The lattice parameter a and formation energy of crystals of space group P6/mmm that contain carbon

We look at the lattice parameter a and formation energy of 8 crystals of space group P6/mmm that contain carbon. The numbers are calculated, not measured. The method is PBE+U, and the program is VASP. Mean atomic mass needs no calculation of the crystal. The formula fixes it.

| crystal | mean atomic mass (u) | a (Å) | formation energy (eV/atom) |
|---|---|---|---|
| GdHo3Ir14C6 | 142.3 | 5.40 | -0.010 |
| GdHoPd8C2 | 99.8 | 5.47 | -0.232 |
| GdRh4C | 96.8 | 5.36 | -0.248 |
| Gd2Rh9B4C2 | 76.9 | 5.60 | -0.411 |
| Gd3Ni13C2 | 69.9 | 5.00 | -0.253 |
| GdNi4C | 67.3 | 5.04 | -0.229 |
| Eu2YCo13C2 | 65.7 | 5.06 | 0.004 |
| Gd2Co9C6 | 53.9 | 5.01 | 0.017 |

Of all crystals in the table, Gd2Rh9B4C2 has the largest lattice parameter a, at 5.60 Å. The smallest lattice parameter a belongs to Gd3Ni13C2, at 5.00 Å. The mean atomic mass and the lattice parameter a tend to go together. A higher mean atomic mass mostly comes with a larger lattice parameter a. One exception is GdHo3Ir14C6 against Gd2Rh9B4C2. GdHo3Ir14C6 has the higher mean atomic mass (142.3 u against 76.9 u). Yet its lattice parameter a is smaller: 5.40 Å against 5.60 Å.